Calculated band gaps of crystals of space group Pnma

Here we compare 7 crystals of space group Pnma in terms of their band gaps. The values were computed with PBEsol, using CP2K 2026.2. The crystal structures had been relaxed beforehand with r2SCAN. The mean atomic mass is included for reference. It comes from the formula, not from the calculations.

```
crystal	mean atomic mass (u)	band gap (eV)
TaSi	105	0.0
CuAgS	68	0.6
In2O3	56	0.3
Ni3B	47	0.0
SrZrO3	45	3.7
BaGaBO4	40	3.6
GaSnBO4	38	2.9
```

If we separate out the 4 crystals that contain oxygen, their mean band gap comes to 2.6 eV, while the rest average 0.2 eV. Crystals with a higher mean atomic mass mostly show a smaller band gap, even if a few do not follow this pattern. One exception is CuAgS: its mean atomic mass of 68 u is higher than that of Ni3B (47 u), but its band gap, 0.6 eV, is larger than the 0.0 eV of Ni3B.